Calculated density of states near the Fermi level and work function of films with (001) faces that contain silicon

The table below holds 6 films with (001) faces that contain silicon. Its columns give the density of states near the Fermi level and work function. The values come from calculations with revPBE in SIESTA. Before these calculations, all structures had been relaxed with PBEsol.

```
crystal	crystal structure	film	DOS within 0.2 eV of the Fermi level (states/eV per atom)	work function (eV)
TiSiGe(001)	C2/c	8.6 Å	0.80	3.49
NbIrSi(001)	Pnma	14.5 Å	0.64	3.96
NiSi(001)	Pnma	5.5 Å	0.58	4.05
Si(001)	I4_1/amd	22.4 Å	0.37	4.21
CoNiSi2(001)	P2_1	13.3 Å	0.48	4.54
CoPdSi2(001)	P2_1	13.8 Å	0.45	4.61
```

TiSiGe(001) has the highest density of states near the Fermi level here, 0.80 states/eV per atom. Si(001) has the lowest, 0.37 states/eV per atom. Crystals with a larger work function mostly have a lower density of states near the Fermi level. This is a tendency, not a strict rule. Compare CoNiSi2(001) with Si(001). The work function of CoNiSi2(001) is larger, 4.54 eV against 4.21 eV. But the density of states near the Fermi level of CoNiSi2(001) is higher, 0.48 states/eV per atom against 0.37 states/eV per atom.